**Results for crystals of three elements: formation energy and bulk modulus**

The formation energy and bulk modulus reported here for 15 crystals of three elements are calculated values. They were obtained with GPAW 26.7.0, using PBEsol+D3.

| crystal | structure | formation energy (eV/atom) | bulk modulus (GPa) |
|---|---|---|---|
| CsNa2Bi | Heusler | -0.39 | 17 |
| CsNa2Sb | Heusler | -0.41 | 20 |
| GeSeS | P3m1 | -0.26 | 41 |
| CsZnCl3 | cubic perovskite | -1.64 | 44 |
| Ba4SeS3 | Pm-3m | -2.15 | 46 |
| Cd3Te2Se | I-4m2 | -0.39 | 50 |
| Mg3ZnSe4 | P-43m | -1.06 | 56 |
| Zn3Te2Se | I-4m2 | -0.44 | 59 |
| Al3Sb2As | P3m1 | -0.18 | 61 |
| GaIn3P4 | P-43m | -0.25 | 75 |
| Al3AsP2 | P3m1 | -0.52 | 84 |
| Ga3AsP2 | P3m1 | -0.36 | 84 |
| Ga3InP4 | P-43m | -0.33 | 84 |
| SiGeC6 | P-4m2 | 0.63 | 284 |
| GaB3N4 | P-43m | -0.84 | 324 |

When the crystals are compared by bulk modulus, no consistent trend in the formation energy is observed. Of the crystals listed, GaB3N4 has the highest bulk modulus (324 GPa) and CsNa2Bi the lowest bulk modulus (17 GPa).